Crystals that contain titanium, calculated band gaps

We calculated band gaps for 13 crystals that contain titanium with r2SCAN+D3(BJ)-ATM, using the unnamed plane-wave code. The table gives the results. The crystal structures were relaxed beforehand with r2SCAN. The mean atomic mass is derived from the formula rather than computed.

```
crystal            band gap (eV)  mean atomic mass (u)
TiSiO4 (F-43m)             4.580                  23.3
TiSiO4 (Cmmm)              1.494                  23.3
TiSi2GeO8 (C2)             4.961                  25.4
TiO2 (P6_222)              3.900                  26.6
K2TiF6 (P-3m1)             5.474                  26.7
TiGeO4 (Cmmm)              1.711                  30.7
HfTi3O8 (C222)             2.677                  37.5
HfTi2VO8 (Pm)              0.787                  37.8
Sr2ZrTiO6 (I4/m)           3.108                  41.0
Ti2Nb3N5 (R-3m)            0.000                  44.4
Ti3WSi8 (Amm2)             0.000                  46.0
Ti5Se4 (I4/m)              0.000                  61.7
TiTa4Mo5 (P4/mmm)          0.000                 125.1
```

A higher mean atomic mass generally goes with a smaller band gap in this set. The trend does not hold for K2TiF6 and TiSiO4 (Cmmm). With 26.7 u against 23.3 u, the mean atomic mass of K2TiF6 is higher, while its band gap, 5.474 eV against 1.494 eV, is larger. Of the crystals listed, 8 contain oxygen. Their mean band gap is 2.902 eV, compared with 1.095 eV for the others.